Calculated ionisation energy and minimum direct gap for films with (110) faces

Here are calculated values for 15 films with (110) faces, covering ionisation energy and minimum direct gap, obtained with HSE06@PBE using GPAW 26.7.0. The geometries used here come from an earlier relaxation with PBEsol.

```
crystal          crystal structure                     film  ionisation energy (eV)  minimum direct gap (eV)
GeSnO4(110)                 I4_1md                    4.6 Å                   9.518                      3.7
ZrSiO4(110)               I4_1/amd                    9.4 Å                   9.097                      6.4
BN(110)                zinc blende                    5.1 Å                   7.434                      5.0
Na3Ag2I5(110)                    –  11 Å, Ag at the surface                   6.922                      2.8
ZrSnS4(110)                   Imma                    7.7 Å                   6.764                      1.9
AgCl(110)                rock salt                   15.4 Å                   6.644                      2.4
SnSe2(110)                   I-42d                    8.2 Å                   6.545                      2.0
RbCl(110)                CsCl type                    8.2 Å                   6.451                      5.4
Cs2SnI4Br2(110)               Imm2                   13.2 Å                   6.290                      1.3
GeSe2(110)                   I-42d                    6.1 Å                   6.047                      2.0
GaP(110)               zinc blende                   21.1 Å                   5.729                      2.4
ZnSe2(110)                    Pa-3                    6.6 Å                   5.567                      1.6
SiGe2Sn(110)                 I-42d          6.2 Å, H-capped                   5.016                      2.0
SiGe(110)              zinc blende         13.7 Å, H-capped                   4.763                      1.5
GaSb(110)              zinc blende                   13.0 Å                   4.726                      1.3
```

Looking at the ionisation energy, the extremes are GeSnO4(110) at 9.518 eV and GaSb(110) at 4.726 eV. As a rough rule in this table, the minimum direct gap is larger for crystals whose ionisation energy is higher, although not every pair follows it. This does not hold for ZrSnS4(110) and GaP(110): the ionisation energy of ZrSnS4(110) is higher (6.764 eV compared with 5.729 eV), but its minimum direct gap is smaller, 1.9 eV against 2.4 eV. The same happens with Cs2SnI4Br2(110) and SiGe2Sn(110), where Cs2SnI4Br2(110) has a higher ionisation energy of 6.290 eV against 5.016 eV for SiGe2Sn(110) and still ends up with a smaller minimum direct gap, 1.3 eV as opposed to 2.0 eV. Despite a very similar ionisation energy, 6.545 eV and 6.451 eV, the minimum direct gap of SnSe2(110) (2.0 eV) is clearly different from that of RbCl(110) (5.4 eV).